Formation energies of crystals of three elements

We calculated the formation energies of 13 crystals of three elements with PBE, running the calculations in Quantum ESPRESSO. The table gathers the results. The mean atomic mass was not calculated in the usual sense. You can get it from the formula alone.

```
crystal	formation energy (eV/atom)	mean atomic mass (u)
GeSnPb8 (R3m)	0.246	185
NiHgPb4 (I422)	0.121	181
InCuAu (Cmcm)	-0.051	125
Co2IrRu (C2/m)	0.113	103
SiGeSn3 (R3m)	0.094	91
LaCo2Ge2 (I4/mmm)	-0.557	80
AlGaSe3 (R-3)	-0.595	67
Na4HI3 (Pm-3m)	-0.970	59
Nb2AsP3 (Cm)	-0.670	59
Hf3Ti5N8 (P4mm)	-1.714	55
Ti2SiGe (C2/m)	-0.497	49
Rb5H4Cl (I4/mmm)	-0.474	47
Ti3CN2 (P-3m1)	-1.491	31
```

There is a tendency here, though not a strict law. A higher mean atomic mass generally goes with a higher formation energy. Not every pair follows this rule. Na4HI3 has a higher mean atomic mass than Rb5H4Cl (59 u against 47 u), yet its formation energy is lower: −0.970 eV/atom against −0.474 eV/atom. Averaged over the 3 crystals that contain titanium, the formation energy is −1.234 eV/atom, compared with −0.274 eV/atom for the remaining crystals. The highest formation energy belongs to GeSnPb8 (0.246 eV/atom), the lowest to Hf3Ti5N8 (−1.714 eV/atom).